**Mean nearest-neighbour distance and minimum direct gap of crystals of three elements**

The following table gives calculated values of mean nearest-neighbour distance and minimum direct gap for 10 crystals of three elements. All calculations used PBE and were run in GPAW.

| crystal | structure | mean nearest-neighbour distance (Å) | minimum direct gap (eV) |
|---|---|---|---|
| LuPO4 | I4_1/amd | 1.6846 | 5.75 |
| ScPO4 | I-4 | 1.6196 | 5.19 |
| SiGeO4 | P321 | 1.6862 | 3.53 |
| LaVO4 | I4_1/amd | 1.8546 | 3.00 |
| Al2HgTe4 | I-4 | 2.6902 | 1.16 |
| CsPt2Se3 | R-3m | 2.6762 | 1.03 |
| CdGeN2 | P2_1/c | 1.9688 | 0.75 |
| CuBiS2 | I-42d | 2.4450 | 0.46 |
| Pb5Se2S3 | Immm | 3.0118 | 0.39 |
| W3MoO12 | Pmmm | 1.9107 | 0.39 |

A larger mean nearest-neighbour distance mostly goes with a smaller minimum direct gap in this table. Compare Al2HgTe4 and W3MoO12: the mean nearest-neighbour distance is 2.6902 Å for Al2HgTe4 and 1.9107 Å for W3MoO12, so Al2HgTe4 has the larger mean nearest-neighbour distance. Its minimum direct gap, however, is larger: 1.16 eV against 0.39 eV. The 5 crystals that contain oxygen have a mean minimum direct gap of 3.57 eV. The others have a mean of 0.76 eV. Although the mean nearest-neighbour distance of LuPO4 (1.6846 Å) nearly equals that of SiGeO4 (1.6862 Å), the minimum direct gap differs clearly, 5.75 eV for LuPO4 and 3.53 eV for SiGeO4.